# Calculated mean nearest-neighbour distance, surface energy and density of states near the Fermi level of films that contain tungsten

The table lists mean nearest-neighbour distance, surface energy and density of states near the Fermi level for 12 films that contain tungsten, calculated with r2SCAN in the unnamed plane-wave code.

```
crystal,crystal structure,film,mean nearest-neighbour distance (Å),surface energy (J/m²),DOS within 0.2 eV of the Fermi level (states/eV per atom)
NbW2Mo3(100),C2/m,14.2 Å,2.679,3.92,0.635
TaWC(11-20),P3m1,4.6 Å,2.081,3.56,0.698
NbWSi2C4(11-20),P3m1,4.7 Å,1.890,2.07,0.197
WMo(010),Cmmm,13.5 Å,2.683,3.27,0.597
TaW6(010),Fmmm,6.7 Å,2.705,3.50,0.826
TiWO4(100),I-4m2,7.8 Å,1.883,0.99,0.143
Nb2W(001),I4/mmm,9.7 Å,2.745,2.65,1.197
WGe2(101),I4/mmm,12.3 Å,2.644,1.52,0.383
WP2(010),Cmc2_1,16.7 Å,2.274,1.54,0.278
Ta3WMo2(010),Amm2,4.8 Å,2.536,3.34,0.990
WN(11-20),WC type,7.1 Å,2.130,1.96,0.508
V4W3(001),I4/mmm,10.6 Å,2.565,4.01,1.210
```

V4W3(001) has the highest surface energy, at 4.01 J/m². TiWO4(100) has the lowest, at 0.99 J/m². The data show a tendency for surface energy to increase with density of states near the Fermi level: entries with a higher density of states near the Fermi level mostly have a higher surface energy. Nb2W(001) and NbW2Mo3(100) do not follow this tendency. Nb2W(001) has the higher density of states near the Fermi level (1.197 states/eV per atom against 0.635 states/eV per atom), but its surface energy is lower (2.65 J/m² against 3.92 J/m²). WGe2(101) and NbWSi2C4(11-20) also depart from the tendency. WGe2(101) has the higher density of states near the Fermi level, 0.383 states/eV per atom compared with 0.197 states/eV per atom, but its surface energy of 1.52 J/m² is lower than the 2.07 J/m² of NbWSi2C4(11-20).